For this table we took 8 point defects in crystals that contain silicon and ran PBE0 calculations in VASP 6.6.1 to get their maximum gap near the Fermi level and maximum atomic spin moment. Before any of this, the crystal structures had been relaxed with PBEsol.

```
crystal  crystal structure                                             defect  max. gap near the Fermi level (eV)  max. spin moment of an atom (μB)
TiSi3C4                R3m                   H interstitial, cell of 33 atoms                                1.32                             0.225
SiC               wurtzite  25% Sb, −0.75% biaxial strain in the (0001) plane                                1.55                             0.354
SiO2                P3_121                                           16.7% Sb                                2.58                             0.240
TiSi3O8               Immm                          F-doped, cell of 36 atoms                                3.00                             0.558
Si3N4               P6_3/m          N vacancy (site 1 of 2), cell of 41 atoms                                3.19                             0.111
TiSiO4               F-43m                  Ti interstitial, cell of 25 atoms                                3.27                             1.699
Y2Si2O7               C2/m                                             25% Al                                5.41                             0.556
Mg2SiO4             spinel                         Ga-doped, cell of 28 atoms                                5.61                             0.202
```

Of all the crystals, the Ti interstitial in TiSiO4 had the largest maximum atomic spin moment, 1.699 μB, and the N vacancy in Si3N4 had the smallest maximum atomic spin moment, 0.111 μB. Between maximum atomic spin moment and maximum gap near the Fermi level we found no clear relation in this table.

Among the 3 crystals that contain titanium, the average maximum atomic spin moment was 0.827 μB, against 0.293 μB among all the others. F-doped TiSi3O8 had a maximum atomic spin moment of 0.558 μB and Y2Si2O7 with 25% Al one of 0.556 μB, nearly equal, yet the maximum gap near the Fermi level of F-doped TiSi3O8 was 3.00 eV and that of Y2Si2O7 with 25% Al was 5.41 eV.